## Results for palladium-doped crystals: maximum gap near the Fermi level and substitution energy

This section turns to 6 palladium-doped crystals, whose maximum gap near the Fermi level and substitution energy were computed with PBEsol as implemented in Quantum ESPRESSO 7.5 and are listed in the table that follows.

| crystal | crystal structure | defect | max. gap near the Fermi level (eV) | substitution energy (eV) |
|---|---|---|---|---|
| LiNbO3 | R3c | Pd-doped, cell of 40 atoms | 1.33 | 10.1 |
| Si2N2O | Cmc2_1 | Pd-doped, cell of 60 atoms | 3.15 | 9.1 |
| SrTiO3 | cubic perovskite | Pd-doped, cell of 40 atoms | 1.11 | 8.8 |
| LiTaO3 | R3c | Pd-doped, cell of 40 atoms | 1.08 | 5.5 |
| Li2TaNbO6 | R3 | Pd-doped, cell of 40 atoms | 0.87 | 5.4 |
| Cu2O | Pn-3m | Pd-doped, cell of 24 atoms | 0.23 | 0.5 |

Looking across the table, the substitution energy is mostly higher where the maximum gap near the Fermi level is larger, even if this does not hold for every pair of crystals. An exception can be seen in Pd-doped Si2N2O compared with Pd-doped LiNbO3, since Pd-doped Si2N2O has a larger maximum gap near the Fermi level (3.15 eV as opposed to 1.33 eV) but a lower substitution energy (9.1 eV as opposed to 10.1 eV). Within this set, Pd-doped Si2N2O has the largest maximum gap near the Fermi level, at 3.15 eV, whereas Pd-doped Cu2O has the smallest maximum gap near the Fermi level, at 0.23 eV. The defect energies are those of neutral defects, with atoms exchanged with the pure elements.